# The lattice parameter a and density of crystals with the rock-salt structure

Calculations with PBE+D3(BJ) in GPAW 26.7.0 provide the lattice parameter a and density of the 10 crystals with the rock-salt structure gathered in the table below. The column of mean atomic masses is derived from the formulae and does not depend on the calculations.

| crystal | mean atomic mass (u) | a (Å) | density (g/cm³) |
|---|---|---|---|
| AlCl | 31.22 | 6.206 | 1.7 |
| LiCl | 21.20 | 5.041 | 2.2 |
| TiC | 29.94 | 4.295 | 5.0 |
| ScAs | 59.94 | 5.407 | 5.0 |
| YSb | 105.33 | 6.117 | 6.1 |
| NiO | 37.35 | 4.212 | 6.6 |
| NbC | 52.46 | 4.441 | 8.0 |
| NdN | 79.12 | 5.000 | 8.4 |
| HoSe | 121.95 | 5.759 | 8.5 |
| TaN | 97.48 | 4.383 | 15.4 |

Of the crystals listed, TaN has the highest density, 15.4 g/cm³, and AlCl the lowest, at 1.7 g/cm³. A tendency can be seen between the two properties, in that a higher mean atomic mass usually comes with a higher density. The tendency does not hold everywhere. Compared with NiO, ScAs has the higher mean atomic mass (59.94 u against 37.35 u) but a density that is lower, 5.0 g/cm³ against 6.6 g/cm³. The comparison between ScAs and NiO shows that heavier atoms do not by themselves mean a higher density. Each atom in ScAs occupies 19.8 Å³, in NiO only 9.3 Å³, and since density is mean atomic mass divided by volume per atom, this larger volume makes ScAs the less dense of the two.